## Point defects in crystals that contain indium: calculated maximum gap near the Fermi level and substitution energy

In the table, calculated values of the maximum gap near the Fermi level and substitution energy are given for 9 point defects in crystals that contain indium. The calculations were performed with GPAW 26.7.0 at the r2SCAN level.

```
crystal      crystal structure                      defect  max. gap near the Fermi level (eV)  substitution energy (eV)
Al4GaInAs6                C222  Sb-doped, cell of 24 atoms                               1.525                       0.9
GaInCuAgSe4                I-4  Hg-doped, cell of 32 atoms                               0.353                       1.5
InAs               zinc blende  Ru-doped, cell of 32 atoms                               0.323                       2.2
InAlN2                    P3m1  Mg-doped, cell of 36 atoms                               1.486                       2.4
CuInS2                   I-42d  Li-doped, cell of 32 atoms                               0.499                      -1.9
YScAlInN4                   Cm   C-doped, cell of 32 atoms                               0.804                       3.6
AlInCdO4                  Imma   P-doped, cell of 28 atoms                               0.509                       6.5
Ga2InAs3                  Pmm2  Al-doped, cell of 24 atoms                               0.582                      -0.3
AlInAsP                   Pmm2  Sn-doped, cell of 32 atoms                               1.193                       2.2
```

No clear relation between the maximum gap near the Fermi level and the substitution energy is apparent in this table. The substitution energy ranges from -1.9 eV for Li-doped CuInS2 to 6.5 eV for P-doped AlInCdO4. When the crystals are divided according to whether they contain aluminium, mean substitution energies of 3.1 eV (for the 5 that do) and 0.4 eV (for the others) are found.